Computed heat capacity at 300 K, entropy at 298 K and band gap for a set of crystals that contain nitrogen

The following table gives calculated values for the heat capacity at 300 K, entropy at 298 K and band gap of 15 crystals that contain nitrogen. The calculations were carried out in VASP with r2SCAN. The mean atomic mass is included for comparison. It is fixed by the formula and is not a computed result.

| crystal | mean atomic mass (u) | isobaric heat capacity at 300 K (J/(K·mol of atoms)) | entropy at 298 K (J/(K·mol of atoms)) | band gap (eV) |
|---|---|---|---|---|
| Al3As2N (Cmc2_1) | 40.8 | 20.1 | 21.11 | 2.0 |
| TiGa3N4 (Pm-3m) | 39.1 | 20.5 | 19.51 | 0.0 |
| TiGaN2 (P4/mmm) | 36.4 | 20.1 | 18.57 | 0.0 |
| Ti3GaN4 (Pm-3m) | 33.7 | 19.7 | 17.64 | 0.0 |
| GaN (P4_2/mnm) | 41.9 | 17.7 | 16.38 | 2.3 |
| TiN (zinc blende) | 30.9 | 18.7 | 16.38 | 0.0 |
| GaN (zinc blende) | 41.9 | 17.5 | 15.99 | 2.1 |
| Ti3AlN4 (Pm-3m) | 28.3 | 18.6 | 14.82 | 0.0 |
| TiN (P6_3/mmc) | 30.9 | 18.7 | 14.76 | 0.0 |
| Sc2AlN3 (P-3m1) | 26.5 | 18.3 | 13.87 | 0.8 |
| TiAlN2 (P4/mmm) | 25.7 | 17.9 | 13.21 | 0.0 |
| Ga3BN4 (P-43m) | 34.5 | 15.9 | 12.85 | 2.9 |
| TiAl3N4 (Pm-3m) | 23.1 | 17.1 | 11.65 | 0.0 |
| AlN (R3m) | 20.5 | 14.8 | 9.48 | 4.5 |
| BN (zinc blende) | 12.4 | 8.0 | 3.19 | 5.0 |

Of the crystals in the table, TiGa3N4 has the highest heat capacity at 300 K, 20.5 J/(K·mol of atoms), and BN has the lowest, 8.0 J/(K·mol of atoms). There is a general tendency for the heat capacity at 300 K to be higher where the entropy at 298 K is higher. The tendency does not hold for every pair. Compare GaN (P4_2/mnm) and TiN (P6_3/mmc): GaN (P4_2/mnm) has the higher entropy at 298 K (16.38 J/(K·mol of atoms) against 14.76 J/(K·mol of atoms)), while its heat capacity at 300 K is lower (17.7 J/(K·mol of atoms) against 18.7 J/(K·mol of atoms)). The 8 crystals that contain titanium have a mean heat capacity at 300 K of 18.9 J/(K·mol of atoms), while the others have a mean of 16.0 J/(K·mol of atoms).